For 9 crystals of three elements, the table gives the mean nearest-neighbour distance and density as obtained from CHGNet 0.3.0 calculations carried out with the chgnet package.

```
crystal,structure,mean nearest-neighbour distance (Å),density (g/cm³)
ScTaPd6,P4/mmm,2.79,11.3
MnPd2Ge,Heusler,2.70,9.3
Hg2SeS,P-4m2,2.63,7.4
Cs2PtI6,Fm-3m,3.03,5.0
AlIn3As4,P-43m,2.56,5.0
MnZnF4,P4/mmm,2.23,4.7
WSiO5,I4mm,1.73,4.6
Zn2SeS,R3m,2.39,4.6
V2CdO6,C2/m,1.80,3.9
```

As a rule, though not always, a crystal with a larger mean nearest-neighbour distance also has a higher density. An exception is found in Cs2PtI6 and MnPd2Ge, where the crystal with the larger mean nearest-neighbour distance, Cs2PtI6 (3.03 Å against 2.70 Å), has the lower density, 5.0 g/cm³ against 9.3 g/cm³. The mean nearest-neighbour distance ranges from 1.73 Å for WSiO5 to 3.03 Å for Cs2PtI6.